Values of band gaps for 9 crystals of space group Pmmm are given below. They were calculated with VASP 6.6.1 at the HSE06 level. Relaxation of the structures was done earlier with r2SCAN, not with the method used here. Mean atomic mass comes from the chemical formula, not from the calculations.

| crystal | mean atomic mass (u) | band gap (eV) |
|---|---|---|
| YSc2BN4 | 31 | 0.880 |
| YSc2AlN4 | 33 | 1.225 |
| YSc2GaN4 | 38 | 1.612 |
| Ti2TaNbO8 | 41 | 0.000 |
| YSc2InN4 | 44 | 1.730 |
| BaSrHfTiO6 | 55 | 3.813 |
| Hf3TiO8 | 59 | 3.081 |
| Hf3GeO8 | 61 | 3.298 |
| ZrHf3O8 | 63 | 5.096 |

A higher mean atomic mass tends to go with a larger band gap. This is a tendency, not a strict rule. The tendency does not hold for Ti2TaNbO8 and YSc2AlN4. Here Ti2TaNbO8 has the higher mean atomic mass, 41 u against 33 u, but a smaller band gap, 0.000 eV against 1.225 eV. ZrHf3O8 has the largest band gap in the table, at 5.096 eV. Ti2TaNbO8 has the smallest, at 0.000 eV. Down the group, with only one element changed, the band gap rises steadily: YSc2BN4 0.880 eV, YSc2AlN4 1.225 eV, YSc2GaN4 1.612 eV, YSc2InN4 1.730 eV. Averaged over the 4 crystals that contain hafnium, the band gap is 3.822 eV. Over the remaining crystals it is 1.089 eV.

Not all of these crystals are known to be makeable. The calculations do not settle this, and some exist only on paper.